We have now calculated the volume per atom and density for 6 crystals that contain yttrium, using BLYP in VASP, and the results are collected in the table. The mean atomic mass is given by the formula of each crystal and is not an output of the calculations.

| crystal | structure | volume per atom (Å³) | density (g/cm³) | mean atomic mass (u) |
|---|---|---|---|---|
| Y3ZnTlP4 | P-43m | 31.9 | 3.819 | 73 |
| LaYRh6Sn4 | P6/mmm | 21.3 | 8.590 | 110 |
| LaYCo6Sn4 | P6/mmm | 18.9 | 7.732 | 88 |
| YB2 | P6/mmm | 12.4 | 4.918 | 37 |
| YScAlN3 | Imm2 | 12.1 | 4.639 | 34 |
| YB6 | Pm-3m | 10.0 | 3.647 | 22 |

At the top end of the volume per atom column is Y3ZnTlP4 (31.9 Å³), and at the bottom end is YB6 (10.0 Å³). On the whole, the volume per atom follows the mean atomic mass upward, although some crystals may not fit the trend. LaYRh6Sn4 and Y3ZnTlP4 go against this. The mean atomic mass of LaYRh6Sn4 is higher (110 u versus 73 u), but its volume per atom, 21.3 Å³, is smaller than the 31.9 Å³ of Y3ZnTlP4.